Here we have 8 sheets that contain selenium. For each one, the band gap, electron affinity and ionisation energy were calculated with revTPSS in VASP 6.6.1. The atoms were not relaxed in these runs. That step had been done before, with PBE+D3(BJ).

```
crystal                       form  band gap (eV)  electron affinity (eV)  ionisation energy (eV)
InSe                  single layer            1.8                    4.30                   6.098
GeSn2Se6                  3 layers            0.3                    5.53                   5.861
Zr2Se3S               single layer            0.5                    5.29                   5.760
Ga3In3Te2Se4          single layer            1.6                    3.98                   5.585
HfSe2         parallel, Se over Hf            0.4                    5.15                   5.546
WMoSe4                    2 layers            1.1                    3.94                   5.076
MoSe2                     4 layers            0.8                    4.16                   5.002
WSe2                      2 layers            1.3                    3.72                   4.996
```

InSe has the largest band gap here, 1.8 eV. GeSn2Se6 has the smallest, 0.3 eV. Put the band gap next to the electron affinity. Where the band gap is larger, the electron affinity is mostly smaller. Not every pair follows this. For InSe, the band gap is 1.8 eV, above the 1.1 eV of WMoSe4. But the electron affinity of InSe is 4.30 eV, which is larger than the 3.94 eV of WMoSe4.